# Calculated minimum direct gap, electron affinity and ionisation energy of sheets that contain sulfur

This table contains 7 sheets that contain sulfur. Their minimum direct gap, electron affinity and ionisation energy were computed in GPAW with r2SCAN. Before the values were calculated, the structures were relaxed with r2SCAN+D3(BJ).

<table>
<tr><th>crystal</th><th>form</th><th>minimum direct gap (eV)</th><th>electron affinity (eV)</th><th>ionisation energy (eV)</th></tr>
<tr><td>SnS2</td><td>4 layers</td><td>2.1</td><td>5.16</td><td>7.04</td></tr>
<tr><td>Hf2SnS6</td><td>2 layers</td><td>1.9</td><td>5.54</td><td>6.90</td></tr>
<tr><td>HfS2</td><td>2 layers</td><td>2.4</td><td>5.11</td><td>6.69</td></tr>
<tr><td>PtSnS4</td><td>2 layers</td><td>1.6</td><td>5.09</td><td>6.35</td></tr>
<tr><td>GaS</td><td>2 layers</td><td>2.8</td><td>3.79</td><td>6.19</td></tr>
<tr><td>GeSnS4</td><td>2 layers</td><td>1.9</td><td>4.50</td><td>6.10</td></tr>
<tr><td>MoS2</td><td>3 layers</td><td>1.8</td><td>4.39</td><td>5.55</td></tr>
</table>

The electron affinity ranges from 3.79 eV for GaS to 5.54 eV for Hf2SnS6. Where the ionisation energy is higher, the electron affinity is mostly larger too. An exception is found in SnS2 and Hf2SnS6: the ionisation energy of SnS2 is higher (7.04 eV against 6.90 eV), yet its electron affinity is smaller (5.16 eV against 5.54 eV). The 4 crystals that contain tin have a mean electron affinity of 5.07 eV. For the others, the mean is 4.43 eV.